Calculations with WC in Quantum ESPRESSO 7.5 provided the minimum direct gaps of 14 crystals that contain sulfur, which are listed in the table below. All calculations start from structures relaxed beforehand with PBEsol. The mean atomic mass in the table is not a calculated result but follows directly from the chemical formula.

\begin{tabular}{lrrr}
\hline
crystal & structure & mean atomic mass (u) & minimum direct gap (eV) \\
\hline
HgPb4SeS4 & Cm & 123.66 & 0.81 \\
HgPtS2 & P3m1 & 114.95 & 1.04 \\
CdPb4SeS4 & Cm & 114.84 & 0.73 \\
Cd4TeS3 & P-4m2 & 84.18 & 0.46 \\
BaHfS3 & P4mm & 82.40 & 0.92 \\
HfS2 & rutile & 80.87 & 0.28 \\
Zn4TeSe2S & P3m1 & 72.39 & 0.28 \\
RbLaS2 & R-3m & 72.12 & 2.70 \\
BaZrS3 & P3m1 & 64.95 & 1.46 \\
CdZnS2 & P3m1 & 60.48 & 1.30 \\
Zn3CdSeS3 & R3m & 60.46 & 1.36 \\
Zn2SeS & R3m & 60.45 & 1.40 \\
ZnS & P6\_3/mmc & 48.72 & 1.54 \\
MgZn5S6 & P3m1 & 45.30 & 2.09 \\
\hline
\end{tabular}

For most pairs of crystals, the one with the larger minimum direct gap has the lower mean atomic mass. The comparison of HgPtS2 with Zn4TeSe2S departs from the trend: the minimum direct gap is 1.04 eV for HgPtS2 and 0.28 eV for Zn4TeSe2S, but the mean atomic mass is 114.95 u and 72.39 u, so HgPtS2 has the higher value. Calculations of this kind do not show whether all of these crystals can be made, and some of them exist only on paper.